Calculated band gap and surface energy for films with (11-20) faces

We ran PBEsol calculations in Quantum ESPRESSO 7.5 for 17 films with (11-20) faces, and the table shows the resulting band gap and surface energy.

| crystal | crystal structure | film | band gap (eV) | surface energy (J/m²) |
|---|---|---|---|---|
| Al2O3(11-20) | R-3 | 9.6 Å | 3.699 | 1.86 |
| Zn4CdTe2Se3(11-20) | R3m | 4.2 Å | 2.319 | 0.23 |
| ZnCd3Se2S2(11-20) | R3m | 4.1 Å | 2.106 | 0.28 |
| AlBN2(11-20) | R3m | 7.1 Å | 1.964 | 1.49 |
| AlGa2N3(11-20) | P3m1 | 7.9 Å | 1.730 | 2.10 |
| GaP(11-20) | wurtzite | 9.6 Å | 1.507 | 0.78 |
| Ga2AsP(11-20) | P3m1 | 7.8 Å | 1.485 | 0.66 |
| AlB4As5(11-20) | R3m | 3.5 Å | 1.324 | 0.84 |
| MgGeSe3(11-20) | R3c | 6.6 Å | 1.215 | 0.05 |
| SrCuSb(11-20) | P6_3/mmc | 4.5 Å | 1.084 | 0.83 |
| Ga5SbAs4(11-20) | R3m | 8.1 Å | 0.814 | 0.60 |
| SrIn2P2(11-20) | P6_3/mmc | 4.1 Å | 0.596 | 0.66 |
| MnHgSeS(11-20) | P3m1 | 6.2 Å | 0.272 | 0.33 |
| ZnSiP2(11-20) | R3m | 5.7 Å | 0.000 | 0.78 |
| CaSi2(11-20) | CdI2 type | 15.5 Å | 0.000 | 0.86 |
| InAgAu(11-20) | R3m | 4.7 Å | 0.000 | 0.82 |
| ZnAl3C3(11-20) | R3m | 8.4 Å | 0.000 | 1.89 |

We see no clear connection between surface energy and band gap across these crystals. Although Al2O3(11-20) and ZnAl3C3(11-20) match closely in surface energy, at 1.86 J/m² and 1.89 J/m², they differ clearly in band gap, at 3.699 eV and 0.000 eV. The highest surface energy in this set belongs to AlGa2N3(11-20) (2.10 J/m²). The lowest belongs to MgGeSe3(11-20) (0.05 J/m²).